**How crystals of space group Imm2 that contain boron compare in band gaps**

Using PBEsol as implemented in SIESTA, we computed the band gaps of 8 crystals of space group Imm2 that contain boron, and the table shows them side by side. The mean atomic mass column is read off the formula, not computed in the runs.

| crystal | band gap (eV) | mean atomic mass (u) |
|---|---|---|
| GaB2N3 | 2.81 | 22.2 |
| Al2BP3 | 0.78 | 26.3 |
| AlGaBP3 | 0.64 | 33.4 |
| B3SbP2 | 0.54 | 36.0 |
| AlB2P3 | 0.36 | 23.6 |
| Ga2BAs2P | 0.33 | 55.2 |
| Fe3NiB4 | 0.00 | 33.7 |
| AlInBSb3 | 0.00 | 86.3 |

A higher mean atomic mass generally goes with a smaller band gap here, although individual crystals may not follow it. AlGaBP3 and AlB2P3 do not fit the pattern. The mean atomic mass of AlGaBP3, 33.4 u, is higher than that of AlB2P3, 23.6 u, but its band gap is larger: 0.64 eV versus 0.36 eV. The 3 crystals that contain gallium have a mean band gap of 1.26 eV, against 0.34 eV for the rest.